Listed below are 8 films that contain ruthenium together with their work function and mean nearest-neighbour distance, each obtained from a PBE calculation in the unnamed plane-wave code.

```
crystal          crystal structure                     film  work function (eV)  mean nearest-neighbour distance (Å)
Ru4Si2GePb(100)                  –  10 Å, Pb at the surface               4.034                                 2.46
NiRu5(100)                  Pmn2_1                    4.1 Å               4.407                                 2.46
Ru2SiGe(100)                     –  10 Å, Ge at the surface               4.572                                 2.45
Al5CoRu(100)                     –   9 Å, Ru at the surface               4.609                                 2.48
RuSi(001)                    P2_13                   16.6 Å               4.689                                 2.40
Al2CoRu(110)               Heusler                    6.2 Å               4.737                                 2.51
Al2GaPtRu2(100)               Cmmm                   10.6 Å               4.809                                 2.59
RuS2(001)                     Pnnm                    3.6 Å               5.331                                 2.21
```

- No clear relationship between the mean nearest-neighbour distance and the work function emerges from this table.
- Splitting the table, the 3 entries that contain silicon average 4.432 eV in work function, compared with 4.779 eV for the others.
- The largest work function in the table belongs to RuS2(001) (5.331 eV). The smallest work function belongs to Ru4Si2GePb(100) (4.034 eV).